### Worked example: the mean nearest-neighbour distance and surface energy of films with (110) faces

The following table gives calculated values for the mean nearest-neighbour distance and surface energy of 8 films with (110) faces. The calculations were carried out in LAMMPS with EAM.

\begin{tabular}{lrrrr}
\hline
crystal & crystal structure & film & mean nearest-neighbour distance (Å) & surface energy (J/m²) \\
\hline
V(110) & bcc & 6.4 Å & 2.585 & 2.1 \\
CoNiPd(110) & I4mm & 7.3 Å & 2.497 & 1.8 \\
NiPt(110) & P4/mmm & 7.7 Å & 2.562 & 2.5 \\
Fe3Ni(110) & Fm-3m & 4.0 Å & 2.418 & 1.6 \\
TaWMo2(110) & Heusler & 6.8 Å & 2.726 & 2.3 \\
PdPt(110) & I4\_1/amd & 9.8 Å & 2.667 & 2.2 \\
TiNiCu(110) & I4mm & 8.9 Å & 2.533 & 1.6 \\
Pd(110) & fcc & 4.2 Å & 2.561 & 1.5 \\
\hline
\end{tabular}

Among these crystals, the surface energy is highest for NiPt(110) and lowest for Pd(110), with values of 2.5 J/m² and 1.5 J/m² respectively. There is a general tendency for the surface energy to be higher where the mean nearest-neighbour distance is larger.

Not every crystal fits this picture. For PdPt(110) the mean nearest-neighbour distance is 2.667 Å, which is larger than the 2.562 Å of NiPt(110), but for NiPt(110) the surface energy is 2.5 J/m², and that of PdPt(110), 2.2 J/m², is lower. The crystals NiPt(110) and Pd(110) agree closely in mean nearest-neighbour distance (2.562 Å against 2.561 Å) but differ markedly in surface energy (2.5 J/m² against 1.5 J/m²).